# Table of shear modulus and minimum optical phonon frequency for crystals that contain aluminium

I calculated the shear modulus and minimum optical phonon frequency of 9 crystals that contain aluminium with PET-OMat-S, using UPET 0.3.1, and collected the results in the table below.

```
crystal	structure	shear modulus (GPa)	min. optical phonon at Γ (cm⁻¹)
Sr2Al5Ga3	P2	23.3	52.17
Al4In2P5N	Cm	36.1	54.16
Al5NiRu	R3m	38.1	55.17
BaMg2Al2	Cm	16.3	62.79
ZrAl2Sn	Pmm2	42.6	72.25
AlGaSbP	Pmm2	35.6	75.35
AlGa2As3	Imm2	39.2	75.60
Al5PtRh4	P4/m	78.1	92.15
TaAl3	I4/mmm	87.7	165.92
```

Crystals with a higher shear modulus mostly have a higher minimum optical phonon frequency as well. Compare Al4In2P5N with BaMg2Al2. With 36.1 GPa against 16.3 GPa, Al4In2P5N has a higher shear modulus, yet its minimum optical phonon frequency of 54.16 cm⁻¹ is lower than the 62.79 cm⁻¹ of BaMg2Al2. Al5NiRu and AlGaSbP also go against the tendency. Al5NiRu has the higher shear modulus (38.1 GPa against 35.6 GPa), yet its minimum optical phonon frequency of 55.17 cm⁻¹ is lower than that of AlGaSbP, which is 75.35 cm⁻¹. I find the highest shear modulus for TaAl3 (87.7 GPa) and the lowest shear modulus for BaMg2Al2 (16.3 GPa).